For 12 crystals of space group P4/mmm that contain copper, the volume per atom and density were calculated with PBE using the unnamed code, and the results are given in the following table. The mean atomic mass was determined from the chemical formula and not from the calculations.

| crystal | mean atomic mass (u) | volume per atom (Å³) | density (g/cm³) |
|---|---|---|---|
| NaCuH4 | 15.1 | 8.4 | 3.0 |
| Ni5Cu | 59.5 | 11.0 | 8.9 |
| Cu3O | 51.7 | 11.1 | 7.7 |
| Al5Cu3 | 40.7 | 14.4 | 4.7 |
| Ti3Al3Cu2 | 44.0 | 15.0 | 4.9 |
| CuSi | 45.8 | 15.0 | 5.1 |
| Mg3TiCu4 | 46.9 | 15.5 | 5.0 |
| CuS3 | 39.9 | 15.9 | 4.2 |
| InCuO | 64.8 | 17.8 | 6.0 |
| YCuBP | 48.6 | 18.4 | 4.4 |
| GaCuSe2 | 72.8 | 18.8 | 6.4 |
| Cd3CuO | 83.4 | 19.9 | 6.9 |

The table showed a tendency for the density to be higher in crystals where the mean atomic mass was higher. One exception was InCuO, whose mean atomic mass of 64.8 u was higher than the 51.7 u of Cu3O, while its density, 6.0 g/cm³, was lower than that of Cu3O, 7.7 g/cm³.

The lower density of InCuO compared with Cu3O came from packing, not mass. Its atoms took up more room (17.8 Å³ against 11.1 Å³), while their mean mass was in fact the higher. Of the crystals in the table, Ni5Cu had the highest density, at 8.9 g/cm³, and NaCuH4 the lowest, at 3.0 g/cm³.